The table below holds 9 crystals of space group R-3m. Its columns give the volume per atom, density of states near the Fermi level and formation energy. The values come from calculations with PBEsol in VASP. Note the difference in origin: the mean atomic mass is set by the formula, while the other values are calculated.

```
crystal     mean atomic mass (u)  volume per atom (Å³)  DOS within 0.2 eV of the Fermi level (states/eV per atom)  formation energy (eV/atom)
ZrHfN2                        74                  11.6                                                      0.309                       -1.98
HfTi3N4                       47                   9.8                                                      0.372                       -1.94
ZrTa2Nb2N5                    71                  10.7                                                      0.412                       -1.32
Hf2Cr3CN4                     58                   9.8                                                      0.529                       -0.86
Al4NiHg                       61                  17.3                                                      0.316                       -0.24
NaLi6Sc                       14                  21.9                                                      0.826                        0.15
ZrCu                          77                  17.4                                                      1.062                        0.19
AlCoAg2                       75                  14.9                                                      0.720                        0.21
CoNiPt4Ru2                   138                  13.9                                                      1.456                        0.29
```

Crystals with a higher formation energy mostly have a higher density of states near the Fermi level as well. This is a tendency, not a strict rule. Compare Al4NiHg with ZrTa2Nb2N5. The formation energy of Al4NiHg is higher, -0.24 eV/atom against -1.32 eV/atom. But the density of states near the Fermi level of Al4NiHg is lower, 0.316 states/eV per atom against 0.412 states/eV per atom. Of all crystals in the table, CoNiPt4Ru2 has the highest density of states near the Fermi level, at 1.456 states/eV per atom. The lowest density of states near the Fermi level belongs to ZrHfN2, at 0.309 states/eV per atom. The mean density of states near the Fermi level is 0.405 states/eV per atom for the 4 crystals that contain nitrogen. It is 0.876 states/eV per atom for the others.